This entry records mean nearest-neighbour distance and net spin moment per atom for 9 crystals that contain cobalt. None of the values are measured: each comes from a PBEsol calculation in the unnamed plane-wave code.

```
crystal	structure	mean nearest-neighbour distance (Å)	net moment per atom (μB)
TiTaCo8Cu2	R3m	2.4223	0.51
ZrCoN2Cl	F222	1.9854	0.00
Co4B3	C2/c	1.9464	0.13
Co3B	Pnma	2.0127	0.85
Co4Pd	C2/m	2.4251	1.41
FeCo2Ni3	C2/m	2.4284	1.32
Al3Co3Ni2	P4mm	2.3939	0.42
Co2Ni5Pt	P4/mmm	2.4615	0.90
Co3IrRu2	P-3m1	2.5094	0.77
```

For net spin moment per atom, the extremes are Co4Pd at 1.41 μB and ZrCoN2Cl at 0.00 μB, the former being the largest and the latter the smallest in the set. On the whole, crystals with a larger mean nearest-neighbour distance also have a larger net spin moment per atom. The tendency is not without exceptions.

Compare Co3IrRu2 and Co4Pd. Although Co3IrRu2 has the larger mean nearest-neighbour distance (2.5094 Å, with 2.4251 Å for Co4Pd), its net spin moment per atom is smaller, at 0.77 μB against 1.41 μB. With a mean nearest-neighbour distance of 2.4223 Å, TiTaCo8Cu2 is very near Co4Pd at 2.4251 Å. The net spin moment per atom is another matter: 0.51 μB against 1.41 μB.